Using Stillinger-Weber in LAMMPS, we calculated the density and volume per atom of 12 crystals that contain selenium, and the results are listed below. Mean atomic mass needs no calculation of the crystal. It is fixed by the formula.

| crystal | density (g/cm³) | mean atomic mass (u) | volume per atom (Å³) |
|---|---|---|---|
| Cd2Hg3Te4Se (Cm) | 7.2 | 141.6 | 32.551 |
| Cd6Te3Se2S (P3m1) | 5.7 | 103.9 | 30.199 |
| ZnCd5Te3Se3 (Cm) | 5.8 | 103.9 | 29.779 |
| Hg6Te3SeS2 (Cm) | 8.1 | 144.1 | 29.638 |
| Hg6Te2SeS3 (P3m1) | 8.0 | 136.2 | 28.143 |
| ZnCd2Se3 (I2_12_12_1) | 5.8 | 87.9 | 24.955 |
| ZnCd3SeS3 (Imm2) | 4.9 | 72.2 | 24.241 |
| Zn3CdSe4 (Amm2) | 5.4 | 78.1 | 23.902 |
| ZnCdSeS (P-4m2) | 5.0 | 72.2 | 23.752 |
| Zn5CdSe6 (P3m1) | 5.4 | 76.1 | 23.541 |
| Zn2HgSe3 (I2_12_12_1) | 6.8 | 94.7 | 23.136 |
| Zn8SeS7 (P3m1) | 4.2 | 51.7 | 20.183 |

For volume per atom, the extremes are Cd2Hg3Te4Se (32.551 Å³), with the largest value, and Zn8SeS7 (20.183 Å³), with the smallest value. There is a general tendency for the volume per atom to be larger in crystals whose mean atomic mass is higher.

Exceptions exist. Take Zn2HgSe3: its mean atomic mass, 94.7 u, is higher than that of ZnCd3SeS3, 72.2 u. Yet its volume per atom, 23.136 Å³, is smaller than that of ZnCd3SeS3, 24.241 Å³. The 5 crystals that contain tellurium have a mean volume per atom of 30.062 Å³. The rest average 23.387 Å³.